Mercury-doped crystals: calculated distance to the site's neighbours and substitution energy

The table below lists the distance to the site's neighbours and substitution energy of 15 mercury-doped crystals, all of which were calculated with PBEsol in VASP.

```
crystal     crystal structure                      defect  mean distance to neighbours (Å)  substitution energy (eV)
GaInO3                    R32  Hg-doped, cell of 40 atoms                             2.27                      5.49
AlIn2N3                  P3m1  Hg-doped, cell of 24 atoms                             2.29                      5.32
YAlN2                    R-3m  Hg-doped, cell of 28 atoms                             2.40                      6.04
Na3BiO4                  P2/c  Hg-doped, cell of 32 atoms                             2.43                      2.60
MgAl2S4                  Pnma  Hg-doped, cell of 28 atoms                             2.49                      3.86
AlInP2                    R3m  Hg-doped, cell of 28 atoms                             2.51                      1.39
Cu2ZnSnS4                 I-4  Hg-doped, cell of 32 atoms                             2.52                      1.36
ZnBeSi2As4                I-4  Hg-doped, cell of 32 atoms                             2.55                      0.93
InAgS2                  I-42d  Hg-doped, cell of 32 atoms                             2.59                      0.70
AlGa3SbAs3               Amm2  Hg-doped, cell of 32 atoms                             2.62                      1.21
Al4NiCu                  P3m1  Hg-doped, cell of 24 atoms                             2.69                      0.91
Cd4Te3Se                  R3m  Hg-doped, cell of 32 atoms                             2.75                      0.66
AlMo3                   Pm-3n  Hg-doped, cell of 32 atoms                             2.81                      2.30
Ba2ZnSb2                 Ibam  Hg-doped, cell of 30 atoms                             2.88                      0.23
LiCdC12                P6/mmm  Hg-doped, cell of 56 atoms                             3.73                     -0.56
```

The substitution energy ranges from -0.56 eV for Hg-doped LiCdC12 up to 6.04 eV for Hg-doped YAlN2. As the substitution energy becomes higher, the distance to the site's neighbours generally becomes smaller, though a few crystals may depart from this pattern. This tendency does not hold everywhere. Hg-doped AlMo3 has a higher substitution energy than Hg-doped ZnBeSi2As4 (2.30 eV against 0.93 eV), yet its distance to the site's neighbours of 2.81 Å is larger than the 2.55 Å of Hg-doped ZnBeSi2As4.

Defect energies are reported for neutral defects, with atoms exchanged against the pure elements.